**Calculated density of states near the Fermi level and work function of films that contain mercury**

Please find below the density of states near the Fermi level and work function of 8 films that contain mercury, which I calculated with PBEsol in Quantum ESPRESSO.

| crystal | crystal structure | film | DOS within 0.2 eV of the Fermi level (states/eV per atom) | work function (eV) |
|---|---|---|---|---|
| RbHg2(100) | Imma | 5.3 Å | 0.55 | 2.7 |
| ZnCu2Hg(110) | Pmmm | 6.4 Å | 0.27 | 4.7 |
| Zn2Hg3(101) | – | 12 Å, Zn at the surface | 0.27 | 4.4 |
| BaHg(110) | CsCl type | 14.4 Å | 0.80 | 2.6 |
| TaHgS2(11-20) | R-3m | 9.9 Å | 0.25 | 4.9 |
| Mg2AuHg(0001) | – | 8 Å, Hg at the surface | 0.40 | 4.3 |
| Ag2Au3Hg(11-20) | – | 9 Å, Hg at the surface | 0.32 | 4.6 |
| Mg2BeHgS4(110) | – | 11 Å, Be at the surface | 0.06 | 5.1 |

In the table, BaHg(110) has the highest density of states near the Fermi level and Mg2BeHgS4(110) the lowest density of states near the Fermi level, with values of 0.80 states/eV per atom and 0.06 states/eV per atom respectively. Crystals with a larger work function tend, on the whole, to have a lower density of states near the Fermi level. This does not hold for Ag2Au3Hg(11-20) and Zn2Hg3(101). The work function of Ag2Au3Hg(11-20) is larger, at 4.6 eV against 4.4 eV, but its density of states near the Fermi level is higher, at 0.32 states/eV per atom against 0.27 states/eV per atom.